Here are 7 crystals that contain platinum together with their band gaps. These values are calculated, not measured: the method is B3LYP, and the program is VASP. The atomic positions and cell shapes were taken from a relaxation with PBEsol. The mean atomic mass needs no calculation of the electronic structure. The formula is enough to give it.

| crystal | mean atomic mass (u) | band gap (eV) |
|---|---|---|
| Pt3TeO6 (R3) | 80.88 | 0.7 |
| K4NiPtH4 (P4/mmm) | 41.42 | 1.2 |
| CoPtF6 (R-3) | 46.00 | 3.2 |
| K2PtCl4 (P4/mmm) | 59.30 | 3.7 |
| NiPtF6 (R-3) | 45.97 | 4.3 |
| ZnPtF6 (R-3) | 46.81 | 4.5 |
| CsKPtF6 (F-43m) | 53.45 | 5.1 |

There is no obvious tendency linking band gap and mean atomic mass among these crystals. Among the crystals, 4 contain fluorine. Their band gap averages 4.3 eV, and that of the other crystals averages 1.9 eV.